## Maximum zone-centre phonon frequency without LO shift and Young's modulus of crystals that contain tantalum

UPET calculations with PET-OMAD-S gave the maximum zone-centre phonon frequency without LO shift and Young's modulus of the 12 crystals that contain tantalum tabulated below.

| crystal | max. phonon at Γ, no LO shift (cm⁻¹) | Young's modulus (GPa) |
|---|---|---|
| Ti2Ta2NbC5 (Imm2) | 657.5 | 399 |
| TaRuW2 (F-43m) | 200.7 | 286 |
| TaNb4P5 (P-6m2) | 392.3 | 258 |
| Ta2Nb4AsP5 (Imm2) | 385.5 | 243 |
| Ta2NbSi3C6 (P3m1) | 804.8 | 216 |
| TaWAs4 (Cmmm) | 227.2 | 198 |
| TaNbAl10 (R-3) | 369.1 | 194 |
| TaNbN2 (Pmc2_1) | 618.5 | 173 |
| TaNbP2 (Pm) | 422.9 | 147 |
| TaGaC2 (P3m1) | 772.4 | 137 |
| TaNbV2O10 (P4) | 975.8 | 120 |
| Ta3Nb (P2/m) | 180.2 | 68 |

Ti2Ta2NbC5 has the highest Young's modulus in the table (399 GPa), Ta3Nb the lowest Young's modulus (68 GPa). No clear link between maximum zone-centre phonon frequency without LO shift and Young's modulus appears here.